Comparing density of states near the Fermi level, work function and surface energy in films that contain silver

We calculated the density of states near the Fermi level, work function and surface energy of 9 films that contain silver with PBE, using VASP. The results are shown in the table below.

| crystal | crystal structure | film | DOS within 0.2 eV of the Fermi level (states/eV per atom) | work function (eV) | surface energy (J/m²) |
|---|---|---|---|---|---|
| AgAu5(100) | C2/m | 7.2 Å | 0.36 | 5.10 | 0.7 |
| AgW4(010) | Fmmm | 8.9 Å | 0.79 | 4.63 | 2.5 |
| Al3Cu4AgPt2(010) | Cm | 8.4 Å | 0.39 | 4.59 | 1.1 |
| AgAu(11-20) | WC type | 5.8 Å | 0.37 | 4.56 | 0.9 |
| AlNiAg(110) | I4mm | 6.4 Å | 0.41 | 4.55 | 1.2 |
| AgRu(11-20) | WC type | 6.7 Å | 1.07 | 4.31 | 1.2 |
| InAg(11-20) | P3m1 | 9.8 Å | 0.33 | 3.88 | 0.4 |
| NaYInAg(110) | P4mm | 7.7 Å | 0.74 | 3.36 | 0.6 |
| SrAg4As2(10-11) | R-3m | 3.9 Å | 0.35 | 3.31 | 0.7 |

The crystal with the highest density of states near the Fermi level is AgRu(11-20) (1.07 states/eV per atom), and the one with the lowest density of states near the Fermi level is InAg(11-20) (0.33 states/eV per atom). Comparing any two crystals in the table, the one with the higher surface energy will usually have the higher density of states near the Fermi level too. This is a general pattern rather than a rule without exceptions. We can see an exception when we compare AgAu(11-20) with NaYInAg(110). AgAu(11-20) has the higher surface energy (0.9 J/m² against 0.6 J/m²), and yet its density of states near the Fermi level of 0.37 states/eV per atom is lower than the 0.74 states/eV per atom of NaYInAg(110).